Each row of the table is one of 10 crystals that contain yttrium. The columns hold band gap and volume per atom. These were obtained from calculations with PBEsol in Quantum ESPRESSO 7.5.

```
crystal     structure  band gap (eV)  volume per atom (Å³)
YAl3Ga2N6        P3m1          2.135                 11.87
LaYP2O8         I-4m2          5.539                 12.72
YNi2GeB2       I4/mmm          0.000                 12.88
La3YSc4O12      Im-3m          2.629                 12.90
YIn3O6             R3          2.001                 13.08
Y3InN4           R-3m          0.853                 13.83
YFe2         P6_3/mmc          0.000                 15.21
CaYSbS         P4/mmm          0.000                 26.02
Na2YTe2F         Cmmm          0.805                 27.83
La2Y2Si3        P-6m2          0.000                 30.44
```

The mean band gap is 3.390 eV for the 3 crystals that contain oxygen and 0.542 eV for all others. The band gap and the volume per atom mostly move in opposite directions. Where the band gap is larger, the volume per atom is usually smaller. Compare Y3InN4 with YNi2GeB2. The band gap is 0.853 eV for Y3InN4 and 0.000 eV for YNi2GeB2, so it is larger for Y3InN4. The volume per atom is 13.83 Å³ for Y3InN4 and 12.88 Å³ for YNi2GeB2, which is larger for Y3InN4. The comparison of Na2YTe2F with YFe2 gives another exception. Na2YTe2F reaches the larger band gap of the two, with 0.805 eV for Na2YTe2F and 0.000 eV for YFe2. For volume per atom, the value of Na2YTe2F is larger, with 27.83 Å³ for Na2YTe2F and 15.21 Å³ for YFe2.